### Computed change in volume per atom, density of states near the Fermi level and distance to the site's neighbours for a set of point defects in crystals that contain tantalum

The table below lists the change in volume per atom, density of states near the Fermi level and distance to the site's neighbours of 14 point defects in crystals that contain tantalum, as calculated with PBE+D3(BJ) in GPAW.

```
crystal     crystal structure                                            defect  change in volume (%)  DOS within 0.4 eV of the Fermi level (states/eV per atom)  mean distance to neighbours (Å)
TaWTeS3                  P3m1                                           16.7% N                  -4.3                                                       0.32                           2.0796
Ta2Mo2SeS7               P3m1                         P-doped, cell of 36 atoms                   0.0                                                       0.35                           2.4424
TaWSe2S2                 P3m1                                             25% P                   0.2                                                       0.36                           2.4472
TaMoSe3S                 P3m1                                           8.33% P                  -1.1                                                       0.39                           2.4647
TaSe2               CdI2 type  11.1% Al, −3% biaxial strain in the (0001) plane                  -0.4                                                       0.47                           2.4979
HfTaW2Se8               P-6m2                                           4.17% P                  -0.9                                                       0.35                           2.5286
TaW2MoS8                 Pmm2                        Sb-doped, cell of 24 atoms                   4.3                                                       0.18                           2.5772
TaNbS4               P6_3/mmc                                          4.17% As                  -0.5                                                       0.56                           2.5984
TaMoS4                  P-6m2                                            25% As                  -0.1                                                       0.28                           2.7819
HfTaTe2Se2                 Pm                        Br-doped, cell of 24 atoms                   1.3                                                       0.42                           2.7823
TaW3Se8                  Pmm2                                          12.5% Bi                   4.0                                                       0.25                           2.9933
TaNbW2S8                 Pmm2                                          12.5% Bi                   4.2                                                       0.39                           3.0143
TaMoTeSe3                P3m1                        Bi-doped, cell of 24 atoms                  -0.7                                                       0.36                           3.0407
ScTaTe2Se2               P3m1                                            25% Bi                  -1.1                                                       0.52                           3.1084
```

The density of states near the Fermi level gives little indication of the distance to the site's neighbours here, since the two do not follow each other in any clear way. Of the crystals in the table, ScTaTe2Se2 with 25% Bi has the largest distance to the site's neighbours, at 3.1084 Å, and TaWTeS3 with 16.7% N the smallest distance to the site's neighbours, at 2.0796 Å.